### Crystals of the Cu3Au type: volume per atom, formation energy and density of states near the Fermi level

Here are 13 crystals of the Cu3Au type. For each one the table gives the volume per atom, formation energy and density of states near the Fermi level. These are calculated values, from SCAN runs in VASP.

| crystal | volume per atom (Å³) | formation energy (eV/atom) | DOS within 0.2 eV of the Fermi level (states/eV per atom) |
|---|---|---|---|
| FeCo3 | 10.95 | -0.07 | 0.6 |
| Fe3Ge | 12.09 | -0.16 | 0.4 |
| TiRh3 | 13.70 | -0.71 | 0.9 |
| NiW3 | 14.19 | 0.22 | 0.7 |
| VPt3 | 14.32 | -0.64 | 0.8 |
| MgPd3 | 14.97 | -0.50 | 0.9 |
| Ti3Hg | 17.14 | -0.20 | 1.3 |
| Nb3Ge | 17.18 | -0.26 | 0.9 |
| Nb3Sn | 18.80 | -0.18 | 0.9 |
| HgBi3 | 29.50 | 0.23 | 0.7 |
| K3Sr | 69.65 | 0.11 | 1.0 |
| Rb3Sr | 80.86 | 0.13 | 1.1 |
| Cs3Sr | 94.64 | 0.14 | 1.2 |

The largest volume per atom belongs to Cs3Sr, with 94.64 Å³. The smallest volume per atom belongs to FeCo3, with 10.95 Å³. Crystals with a higher density of states near the Fermi level tend to have a larger volume per atom as well. The rule is not strict. TiRh3 and HgBi3 break the pattern. With 0.9 states/eV per atom against 0.7 states/eV per atom, TiRh3 has the higher density of states near the Fermi level. Its volume per atom of 13.70 Å³ is smaller than the 29.50 Å³ of HgBi3. Down one group of the periodic table the volume per atom climbs step by step: K3Sr 69.65 Å³, Rb3Sr 80.86 Å³, Cs3Sr 94.64 Å³.